**Effective hole mass and effective electron mass in a set of crystals of 5 elements**

We calculated the effective hole mass and effective electron mass of 9 crystals of 5 elements with PBE in VASP 6.6.1, and the table collects the results.

| crystal | hole mass (mₑ) | electron mass (mₑ) |
|---|---|---|
| LuYTaNbO8 (P2) | 1.890 | 3.61 |
| BaSrPb2S4O16 (Pm) | 2.148 | 1.17 |
| Hf4As2BrClO4 (P1) | 0.627 | 0.99 |
| ScAlGaBiO6 (R3) | 1.880 | 0.81 |
| LaTaSiGeO8 (I-4m2) | 1.307 | 0.61 |
| Na4SiGeS5O (Cm) | 1.317 | 0.52 |
| Na2LiGa3Se3S3 (P31c) | 0.478 | 0.43 |
| Zn3Be2Te3SeS (Pm) | 0.277 | 0.15 |
| Zn6Be4Te6Se3S (Pm) | 0.278 | 0.14 |

Among these crystals, Zn6Be4Te6Se3S has the smallest effective electron mass, 0.14 mₑ, while that of LuYTaNbO8 is largest, 3.61 mₑ. Comparing any two crystals, the one with the larger effective hole mass usually has the larger effective electron mass too. Na4SiGeS5O and Hf4As2BrClO4 go against this tendency: Na4SiGeS5O has the larger effective hole mass (1.317 mₑ against 0.627 mₑ), yet its effective electron mass, 0.52 mₑ, is smaller than that of Hf4As2BrClO4, 0.99 mₑ. The effective hole mass is 1.890 mₑ for LuYTaNbO8 and 1.880 mₑ for ScAlGaBiO6, nearly the same. The effective electron mass, however, is 3.61 mₑ for LuYTaNbO8 and 0.81 mₑ for ScAlGaBiO6.